In this section we turn to 10 point defects in crystals that contain tellurium, whose change in volume per atom and distance to the site's neighbours were calculated with PET-MAD-S 1.6+D3(BJ) using UPET 0.3.1 and are set out in the table below.

```
crystal      crystal structure                      defect  change in volume (%)  mean distance to neighbours (Å)
Cs2Te5                    Cmcm                      25% Ba                  -5.1                           3.7430
BiSb3Te4Se2                R3m                    16.7% Sn                  -0.6                           2.9889
SbTe                     P-3m1                    16.7% Bi                   1.3                           2.9679
Bi3SbTe6                   R3m                    16.7% As                  -6.5                           2.8618
MoTeS                    P-3m1  Bi-doped, cell of 24 atoms                   0.2                           2.8511
LiGaTe2                    R3m                      25% Hg                   4.1                           2.8405
VAg3Te4                  P-43m  Bi-doped, cell of 32 atoms                  -0.9                           2.7525
CdHg3Te4                  Pmm2  Ga-doped, cell of 32 atoms                  -0.7                           2.6706
MgCd2Te3                  Imm2  Ga-doped, cell of 30 atoms                  -0.5                           2.6644
HgTe               zinc blende  Cu-doped, cell of 32 atoms                  -2.4                           2.5606
```

Of the crystals listed, LiGaTe2 with 25% Hg has the largest change in volume per atom, 4.1 %, and Bi3SbTe6 with 16.7% As the smallest, at -6.5 %. In this table the distance to the site's neighbours does not follow the change in volume per atom in any evident manner.